Computed formation energy and density of states near the Fermi level for crystals of space group P4/mmm

This entry gives the calculated formation energy and density of states near the Fermi level for 11 crystals of space group P4/mmm, obtained with PBEsol in Quantum ESPRESSO.

| crystal | formation energy (eV/atom) | DOS within 0.2 eV of the Fermi level (states/eV per atom) |
|---|---|---|
| MgTi | 0.23 | 1.1 |
| InTlBi2 | 0.02 | 0.6 |
| Mn6In2CN | -0.15 | 0.8 |
| Mn4Ga5Ni | -0.20 | 0.5 |
| Ti2GaMo | -0.42 | 0.6 |
| Al4Co3Ru | -0.59 | 0.4 |
| Sr2ZrTiS6 | -1.64 | 0.2 |
| NbFePb2O6 | -1.77 | 0.3 |
| SrMoSO2 | -1.92 | 0.5 |
| Sr2VCoO6 | -2.41 | 0.4 |
| La2TiFeO6 | -2.93 | 0.4 |

At 1.1 states/eV per atom, the density of states near the Fermi level of MgTi is the highest in the table. The lowest density of states near the Fermi level belongs to Sr2ZrTiS6, with 0.2 states/eV per atom. The table shows a tendency for the density of states near the Fermi level to be higher when the formation energy is higher. Compared with Sr2VCoO6, Sr2ZrTiS6 has a higher formation energy (-1.64 eV/atom against -2.41 eV/atom) and still a density of states near the Fermi level that is lower (0.2 states/eV per atom against 0.4 states/eV per atom). The mean density of states near the Fermi level is 0.4 states/eV per atom for the 3 crystals that contain strontium and 0.6 states/eV per atom for all other entries.